This table collects 20 point defects in crystals that contain tantalum together with their change in volume per atom, substitution energy and distance to the site's neighbours. The values come from calculations with SevenNet-l3i5, run in SevenNet 0.13.0.

```
crystal,crystal structure,defect,change in volume (%),substitution energy (eV),mean distance to neighbours (Å)
Ba4Ta2O9,P6_3/m,"La-doped, cell of 30 atoms",-2.92,-1.079,2.40
TaBe2,cubic Laves,"Mo-doped, cell of 24 atoms",-1.39,-0.701,2.73
TaMoCN,P3m1,"Ti-doped, cell of 32 atoms",-0.54,-1.226,2.22
Sc3Ta3Al2N2,Amm2,"Zn-doped, cell of 30 atoms",-0.25,0.383,3.01
HfTaAlC,P-3m1,"Zn-doped, cell of 32 atoms",-0.24,0.598,3.08
Ta3CN2,Cm,"O-doped, cell of 36 atoms",-0.23,-1.008,2.29
Ta2AgSb3,P-4m2,"Pt-doped, cell of 24 atoms",-0.18,-1.302,2.81
Ta2NbGe6,C222,"Ti-doped, cell of 36 atoms",0.00,-0.694,2.83
Ba2LaTaO6,R-3,"N-doped, cell of 30 atoms",0.40,5.009,1.98
Hf3TaC4,R-3m,"B-doped, cell of 32 atoms",0.46,0.903,2.34
ScTaO4,C2/c,"Zr-doped, cell of 24 atoms",0.76,1.013,2.26
Sr2TaGaO6,I4/m,"N-doped, cell of 30 atoms",0.79,4.928,1.94
TaN,NiAs type,"F-doped, −1.5% biaxial strain in the (0001) plane, cell of 36 atoms",0.80,0.925,2.30
TaVC2,R-3m,"Zr-doped, cell of 28 atoms",1.06,-0.304,2.26
Ba3Ti2TaO9,P-3m1,"F-doped, cell of 30 atoms",1.18,-0.094,2.22
TiTaSi4,Amm2,"Sb-doped, cell of 30 atoms",2.44,1.185,2.80
TaNO,P2_1/c,"Cl-doped, cell of 24 atoms",2.66,4.435,2.42
TaNb2C3,P2/m,"Bi-doped, cell of 24 atoms",3.60,7.640,2.37
Ta2NbC3,P-3m1,"P-doped, cell of 24 atoms",3.82,0.698,2.44
Ta2O5,Cmmm,"P-doped, cell of 28 atoms",4.00,6.741,2.04
```

As a general tendency, the substitution energy is higher where the change in volume per atom is larger. P-doped Ta2NbC3 and N-doped Ba2LaTaO6 go against this. With 3.82 %, P-doped Ta2NbC3 has the larger change in volume per atom (for N-doped Ba2LaTaO6 it is 0.40 %), but the substitution energy of P-doped Ta2NbC3, 0.698 eV, is lower than that of N-doped Ba2LaTaO6, 5.009 eV. The change in volume per atom is almost equal for N-doped Sr2TaGaO6 (0.79 %) and F-doped TaN (0.80 %). Their substitution energy, however, differs clearly, with 4.928 eV for N-doped Sr2TaGaO6 and 0.925 eV for F-doped TaN.

The defects are neutral. Their energies assume that atoms are exchanged with the pure elements.